**Calculated density, mean nearest-neighbour distance and band gap for crystals of space group C222**

The table lists the density, mean nearest-neighbour distance and band gap of 9 crystals of space group C222, calculated with r2SCAN in the unnamed code.

```
crystal	density (g/cm³)	mean nearest-neighbour distance (Å)	band gap (eV)
Si2CO6	2.6	1.48	6.7
Ge2CO6	3.6	1.53	4.2
Sn2CO6	3.9	1.62	2.4
Sn9Pb3O16	6.5	2.13	0.5
Sn2Te6C	4.3	2.47	0.0
NbV2Si6	5.1	2.49	0.0
ZrTi2VSi6Ge2	5.2	2.56	0.0
In6AsP5	4.9	2.57	0.9
NiAuSn8	8.3	2.73	0.0
```

The data showed a general tendency for the band gap to be smaller where the density was higher. The comparison of Sn9Pb3O16 with Sn2Te6C ran counter to this: a density of 6.5 g/cm³ against 4.3 g/cm³ came with a band gap of 0.5 eV against 0.0 eV, so the band gap of Sn9Pb3O16 was larger.